# Minimum direct gap and maximum zone-centre phonon frequency without LO shift for a set of crystals that contain gallium

Values of minimum direct gap and maximum zone-centre phonon frequency without LO shift for 6 crystals that contain gallium are given below. They were calculated with the unnamed plane-wave code at the PBE+D3(BJ)-ATM level.

| crystal | minimum direct gap (eV) | max. phonon at Γ, no LO shift (cm⁻¹) |
|---|---|---|
| AlGaIn2S6 (P-6m2) | 0.380 | 440 |
| GaPO4 (I-4) | 5.016 | 1015 |
| GaN (P6_3/mmc) | 1.339 | 647 |
| GaN (zinc blende) | 1.653 | 530 |
| GaN (wurtzite) | 1.829 | 672 |
| AlGaIn2O6 (P-6m2) | 2.065 | 710 |

Where the minimum direct gap is larger, the maximum zone-centre phonon frequency without LO shift is mostly higher too. GaN (zinc blende) and GaN (P6_3/mmc) go against this tendency. GaN (zinc blende) has the larger minimum direct gap of the two (1.653 eV against 1.339 eV). Yet its maximum zone-centre phonon frequency without LO shift is lower: 530 cm⁻¹ against 647 cm⁻¹. The largest minimum direct gap is found for GaPO4, with 5.016 eV. The smallest is found for AlGaIn2S6, with 0.380 eV.